## Table of change in volume per atom and distance to the site's neighbours for point defects in crystals that contain antimony

Calculations with r2SCAN+D3(BJ) in GPAW 26.7.0 gave the change in volume per atom and distance to the site's neighbours shown below for 13 point defects in crystals that contain antimony.

```
crystal	crystal structure	defect	change in volume (%)	mean distance to neighbours (Å)
Ga4In2SbAs5	P3m1	20% Si	-1.1	2.44
AlGa3Sb4	P-43m	25% Ge	-5.1	2.47
Al2Ga2Sb3P	Pm	16.7% Sn	-0.1	2.63
In2SbAs	P-4m2	25% Sn	2.5	2.68
Sb2Se3	Pnma	8.33% As	-0.7	2.70
Sb4Se3S3	P2_1/m	12.5% Cd	-2.1	2.78
In5SbAs4	Cm	20% Pb	4.8	2.80
SbSeI	Pnma	25% Te	-1.4	2.90
SbTe	P-3m1	16.7% As	-3.1	2.94
BiSbTeSe2	Cm	Cl-doped, cell of 30 atoms	0.7	2.97
Sb6Te8Se	Cm	12.5% As	-4.1	2.98
BiSbTe3	P3m1	11.1% As	-5.3	3.00
BiSbTe2Se	P2/m	25% I	3.3	3.24
```

The distance to the site's neighbours is largest for BiSbTe2Se with 25% I, at 3.24 Å, and smallest for Ga4In2SbAs5 with 20% Si, at 2.44 Å. The distance to the site's neighbours does not follow the change in volume per atom in any clear way here. The 3 crystals that contain gallium have a mean distance to the site's neighbours of 2.51 Å. The others average 2.90 Å.